The effective hole mass and volume per atom of crystals that contain cadmium

For 15 crystals that contain cadmium, the effective hole mass and volume per atom were calculated with PBE+D3(BJ), using CP2K. The results are collected in the table that follows. Unlike the other columns, the mean atomic mass was not calculated but derived from each formula.

\begin{tabular}{lrrrr}
\hline
crystal & structure & hole mass (mₑ) & volume per atom (Å³) & mean atomic mass (u) \\
\hline
Cd2TeSe & P-4m2 & 0.128 & 31.971 & 108 \\
CdTe & zinc blende & 0.147 & 35.168 & 120 \\
Cd6Te4SeS & P3 & 0.157 & 32.123 & 108 \\
CdCu2SiSe4 & I-4 & 0.158 & 22.481 & 73 \\
Cd6Te3Se2S & Cm & 0.165 & 31.289 & 104 \\
Zn3CdTe2SeS & Cm & 0.202 & 26.200 & 84 \\
MgZn2Cd2Te5 & R3m & 0.215 & 31.970 & 102 \\
ZnCdTe2 & P3m1 & 0.224 & 31.824 & 108 \\
Cd6SeS5 & P-4m2 & 0.282 & 25.900 & 76 \\
CdZnS2 & P3m1 & 0.470 & 22.404 & 60 \\
K2ZnCdO3 & P2\_1 & 0.751 & 16.785 & 43 \\
GaInCdO4 & R3m & 0.845 & 13.204 & 52 \\
CdHgCl4 & P-4m2 & 0.972 & 26.585 & 76 \\
CdSnO2 & P2\_1/m & 1.091 & 17.636 & 66 \\
AlInCdO4 & R3m & 2.783 & 12.500 & 45 \\
\hline
\end{tabular}

The table points to an inverse tendency: the volume per atom mostly declines as the effective hole mass grows. The trend fails for ZnCdTe2 against CdCu2SiSe4: ZnCdTe2 leads in effective hole mass (0.224 mₑ against 0.158 mₑ), but its volume per atom is larger (31.824 Å³ against 22.481 Å³). The 4 crystals that contain oxygen have a mean effective hole mass of 1.367 mₑ, the others one of 0.284 mₑ. The spread in effective hole mass is bounded by Cd2TeSe, at 0.128 mₑ, and AlInCdO4, at 2.783 mₑ.